Calculations with LAK in VASP yield the maximum atomic spin moment, degree of spin polarisation near the Fermi level and density of states near the Fermi level of 6 crystals that contain tellurium, which the table collects. The geometries come from an earlier relaxation with rev-vdW-DF2.

| crystal | structure | max. spin moment of an atom (μB) | degree of spin polarisation (%) | DOS within 0.2 eV of the Fermi level (states/eV per atom) |
|---|---|---|---|---|
| TaCrTe4 | P2/m | 2.961 | 16.04 | 0.233 |
| MgTiGe2Te5 | P3m1 | 0.366 | 54.46 | 0.318 |
| Re2Te3Se | P3m1 | 1.253 | 95.58 | 0.340 |
| TaFeTe4 | P2/m | 2.786 | 13.00 | 0.520 |
| FeTe2 | CdI2 type | 2.467 | 28.55 | 0.803 |
| V2TeSe2 | R3m | 2.187 | 92.70 | 0.853 |

No crystal here exceeds V2TeSe2 in density of states near the Fermi level, and none falls below TaCrTe4. The degree of spin polarisation near the Fermi level does not follow the density of states near the Fermi level in any recognisable way within this table.